**A look at maximum zone-centre phonon frequency without LO shift, basal-plane Drude plasma energy and c-axis product of resistivity and mean free path in crystals of space group P4/mmm**

Calculations with PBEsol, run in the unnamed code, supplied the maximum zone-centre phonon frequency without LO shift, basal-plane Drude plasma energy and c-axis product of resistivity and mean free path of the 10 crystals of space group P4/mmm collected in the table below. The mean atomic mass listed in the table is not a result of the calculations. It follows directly from the chemical formula.

\begin{tabular}{lrrrr}
\hline
crystal & max. phonon at Γ, no LO shift (cm⁻¹) & basal-plane Drude plasma energy (eV) & mean atomic mass (u) & c-axis product of resistivity and mean free path (×10⁻¹⁶ Ω m²) \\
\hline
NiRu & 241 & 7.703 & 80 & 4.4 \\
AlCuRh2 & 317 & 4.617 & 74 & 7.1 \\
Pt2SiGe & 321 & 6.746 & 123 & 8.0 \\
NiCu2Ag & 248 & 5.780 & 73 & 8.3 \\
Ti3Ru2Mo & 348 & 5.886 & 74 & 12.9 \\
ZrTaSi2 & 412 & 4.336 & 82 & 13.8 \\
AgMo3 & 256 & 5.596 & 99 & 14.4 \\
Sc2ZnGa & 281 & 3.713 & 56 & 14.7 \\
ZrHfSiGe & 349 & 2.601 & 93 & 37.5 \\
SrAgO2 & 564 & 5.519 & 57 & 651.7 \\
\hline
\end{tabular}

The basal-plane Drude plasma energy and the c-axis product of resistivity and mean free path tend to pull in opposite directions: where the basal-plane Drude plasma energy is higher, the c-axis product of resistivity and mean free path is usually smaller. Ti3Ru2Mo and AlCuRh2 go against the tendency: Ti3Ru2Mo has the higher basal-plane Drude plasma energy of the two (5.886 eV against 4.617 eV), while its c-axis product of resistivity and mean free path is larger (12.9 ×10⁻¹⁶ Ω m² against 7.1 ×10⁻¹⁶ Ω m²). The basal-plane Drude plasma energy spans a range from 2.601 eV for ZrHfSiGe up to 7.703 eV for NiRu.